The following table summarises calculated mean nearest-neighbour distance and elastic constant C44 for 7 crystals that contain selenium, obtained with vdW-DF-cx in SIESTA.

| crystal | structure | mean nearest-neighbour distance (Å) | C44 (GPa) |
|---|---|---|---|
| CdSn2Se2S | P3m1 | 2.8769 | 36 |
| HgSe | zinc blende | 2.6483 | 13 |
| CdSe | zinc blende | 2.6360 | 22 |
| GeSe2 | CdI2 type | 2.6073 | 14 |
| AlCdSbSe | R3m | 2.5712 | 17 |
| MgZnSe2 | P3m1 | 2.5099 | 13 |
| ZnSe | zinc blende | 2.4459 | 28 |

Neither a rising nor a falling tendency of the elastic constant C44 with the mean nearest-neighbour distance can be made out in these data. Taking the 3 crystals that contain cadmium as one group, their mean elastic constant C44 comes to 25 GPa, against 17 GPa for all other crystals in the table.